The table gives the electron affinity and ionisation energy of 18 films with (110) faces, all of which I computed at the HSE06@PBE level using GPAW 26.7.0. The geometries come from an earlier relaxation with PBE, not from the method used for the properties.

```
crystal	crystal structure	film	electron affinity (eV)	ionisation energy (eV)
BaSrO2(110)	P4/mmm	10.9 Å	1.00	4.273
K2SiF6(110)	Fm-3m	11.7 Å	1.27	10.128
CaO(110)	rock salt	8.6 Å	1.36	4.791
SrH2(110)	fluorite	10.4 Å	1.48	3.888
CsTlBrCl(110)	P4mm	13.7 Å	1.68	5.769
NaCl(110)	rock salt	10.0 Å	1.74	7.258
Na2BrF(110)	P4/mmm	11.2 Å	1.83	7.906
LiI(110)	rock salt	4.3 Å	1.95	6.745
Na2HgO2(110)	I4/mmm	7.4 Å	2.74	6.146
HfSiO4(110)	I4_1/amd	7.0 Å	3.16	9.119
ZnBeO2(110)	I-42d	4.6 Å	3.26	7.651
MgSe(110)	rock salt	3.9 Å	3.34	5.942
ZnTe(110)	zinc blende	6.5 Å	3.35	5.767
GaAs(110)	zinc blende	14.2 Å	3.95	5.256
AlAs(110)	zinc blende	18.2 Å	4.11	5.728
Na2Ag4Te3(110)	–	8 Å, Ag at the surface	4.83	5.783
BP(110)	zinc blende	11.3 Å	4.92	5.985
InHO2(110)	Pmn2_1	13.6 Å	4.98	7.803
```

The electron affinity does not follow the ionisation energy in any clear way here. A nearly identical ionisation energy (7.651 eV for ZnBeO2(110), 7.803 eV for InHO2(110)) does not imply a similar electron affinity: the values are 3.26 eV and 4.98 eV.